# Computed lattice parameter b, lattice parameter c and Fermi velocity for a set of crystals of space group Pmmm that contain iridium

For 9 crystals of space group Pmmm that contain iridium, the lattice parameter b, lattice parameter c and Fermi velocity were calculated with PBEsol using Quantum ESPRESSO, and the results are gathered in the following table.

```
crystal   b (Å)   c (Å)  mean Fermi velocity (×10⁵ m/s)
InCuAgIr   3.91  4.1097                            6.82
IrRuWMo    3.88  3.8864                            6.15
RhIrWMo    3.87  3.8785                            7.07
PtIrWMo    3.85  3.9945                            4.86
TaCoIrRu   3.77  3.8231                            3.89
NbCoIrRu   3.77  3.8264                            4.19
NiPtIrRu   3.76  3.7820                            2.94
CoIrRuW    3.73  3.8143                            4.74
Co2AgIr    3.62  5.4588                            2.42
```

Of all the crystals listed, InCuAgIr shows the largest lattice parameter b (3.91 Å), while the smallest lattice parameter b belongs to Co2AgIr (3.62 Å). On the whole, crystals with a higher Fermi velocity also tend to have a larger lattice parameter b, although the tendency is not without exceptions. An exception can be seen in CoIrRuW compared with TaCoIrRu, since CoIrRuW has a higher Fermi velocity (4.74 ×10⁵ m/s as opposed to 3.89 ×10⁵ m/s) but a smaller lattice parameter b (3.73 Å as opposed to 3.77 Å). Taken as a group, the 4 crystals that contain cobalt show a mean lattice parameter b of 3.72 Å, compared with 3.85 Å for the others.